The table lists the density of states near the Fermi level and work function of 11 films with (001) faces, which we calculate with PBE in GPAW. We take the crystal structures as relaxed with PBEsol and do not relax them again.

| crystal | crystal structure | film | DOS within 0.2 eV of the Fermi level (states/eV per atom) | work function (eV) |
|---|---|---|---|---|
| Co2P(001) | Pnma | 13.1 Å | 1.20 | 4.86 |
| InP(001) | rock salt | 8.2 Å | 0.58 | 4.77 |
| MoAs(001) | Pnma | 9.6 Å | 0.84 | 4.63 |
| Fe3Ni2(001) | – | 13 Å, Ni at the surface | 0.92 | 4.48 |
| CoRuSi2(001) | – | 9 Å, Ru at the surface | 0.47 | 4.46 |
| Sr4AuHgC2(001) | – | 10 Å, Hg at the surface | 1.06 | 2.81 |
| Ti3Sn(001) | Cmcm | 7.0 Å | 1.79 | 4.22 |
| Nb3Au2(001) | – | 8 Å, Au at the surface | 1.10 | 4.73 |
| Ir(001) | – | 10 Å, Ir at the surface | 1.01 | 5.55 |
| HfTiSi4(001) | – | 8 Å, Hf at the surface | 0.54 | 3.57 |
| Cu4BiAs3S4(001) | – | 11 Å, Bi at the surface | 0.38 | 4.23 |

In this table, the density of states near the Fermi level and the work function show no clear relation. At 1.79 states/eV per atom, the density of states near the Fermi level of Ti3Sn(001) exceeds that of every other crystal here, and at 0.38 states/eV per atom, the density of states near the Fermi level of Cu4BiAs3S4(001) falls below all the rest.